Calculated minimum direct gaps of crystals of space group P-3m1 that contain oxygen

Listed are 9 crystals of space group P-3m1 that contain oxygen with their minimum direct gaps, as calculated with PBEsol in SIESTA. Structures had previously been relaxed with PBE. Unlike the other quantities, the mean atomic mass is taken from the formula rather than calculated.

```
crystal     minimum direct gap (eV)  mean atomic mass (u)
ZrSn2Pb3O9                      2.6                    73
LaAl2BiO6                       2.4                    50
Sr3ZrSn2O9                      2.8                    49
ScGa3O6                         2.0                    35
Lu2O3                           3.7                    80
Zr2TiO6                         2.0                    36
Zr2HfO6                         3.6                    51
LaYAl2O6                        3.5                    38
Na2GaCoO4                       0.9                    30
```

- A higher mean atomic mass tends to go with a larger minimum direct gap.
- ZrSn2Pb3O9 departs from this: its mean atomic mass is higher than that of LaYAl2O6 (73 u against 38 u), yet its minimum direct gap is smaller (2.6 eV against 3.5 eV).
- The mean atomic mass of LaAl2BiO6 (50 u) is close to that of Zr2HfO6 (51 u), while the minimum direct gap is 2.4 eV and 3.6 eV respectively.